### Computed minimum direct gaps of selected crystals of three elements

For 10 crystals of three elements, minimum direct gaps were computed at the PBE+D3(BJ) level using GPAW 26.7.0 and are summarized in the table. All structures had been relaxed with PBEsol prior to these calculations. The mean atomic mass is not a calculated quantity. It follows directly from the chemical formula.

```
crystal              minimum direct gap (eV)  mean atomic mass (u)
Cd3HgTe4 (Cm)                            0.4                   131
LuCuS2 (P3m1)                            1.9                    76
CsKS (half-Heusler)                      2.7                    68
Al2SbAs (P-4m2)                          0.7                    63
Rb4GeS4 (P-43m)                          2.3                    60
BaCa3O4 (C2/m)                           3.1                    40
LiGaS2 (P-3m1)                           2.2                    35
Si4SnC5 (P3m1)                           2.5                    29
Si3SnO8 (Fmm2)                           3.5                    28
MgSiN2 (I-42d)                           3.7                    20
```

A higher mean atomic mass is mostly accompanied by a smaller minimum direct gap. For CsKS and LiGaS2 the trend does not hold: CsKS has the higher mean atomic mass (68 u, 35 u for LiGaS2), and its minimum direct gap of 2.7 eV is larger than the 2.2 eV of LiGaS2. A further deviation occurs for BaCa3O4 and Si4SnC5. With mean atomic mass values of 40 u and 29 u, BaCa3O4 has the higher mean atomic mass, yet its minimum direct gap (3.1 eV) is larger than that of Si4SnC5 (2.5 eV). Mean minimum direct gap: 3.2 eV for the 3 crystals that contain silicon, 1.9 eV for the rest.